Below are longitudinal speed of sound, Poisson's ratio and volume per atom of 13 crystals of space group Cm, calculated with PBEsol using the unnamed code.

| crystal | longitudinal speed of sound (km/s) | Poisson's ratio | volume per atom (Å³) |
|---|---|---|---|
| Cs2LiGaHF5 | 2.926 | 0.3112 | 16.741 |
| ZnHg3Te2Se2 | 3.035 | 0.3506 | 29.814 |
| Cd3HgTe2SeS | 3.253 | 0.3644 | 30.214 |
| AlIn4Sb5 | 3.679 | 0.2878 | 33.446 |
| Mg3Be2CdTe6 | 3.768 | 0.3265 | 29.265 |
| Zn2CdTe2S | 3.855 | 0.3180 | 26.514 |
| In6SbAs4P | 3.986 | 0.3015 | 28.693 |
| TaAg2Pt2 | 4.376 | 0.3275 | 15.860 |
| Al3In5As4P4 | 4.957 | 0.2855 | 24.645 |
| Al5InSbAs4P | 5.325 | 0.2791 | 24.124 |
| Zr4Si3Ge5 | 6.104 | 0.2141 | 17.199 |
| Zr3HfSi8 | 6.869 | 0.1996 | 16.196 |
| Y2ScInN4 | 7.095 | 0.2521 | 13.130 |

On the whole, Poisson's ratio runs against longitudinal speed of sound: where the longitudinal speed of sound is higher, the Poisson's ratio tends to be lower. The trend does not hold for TaAg2Pt2 and AlIn4Sb5. Although the longitudinal speed of sound of TaAg2Pt2 is higher (4.376 km/s versus 3.679 km/s), its Poisson's ratio is higher (0.3275 versus 0.2878).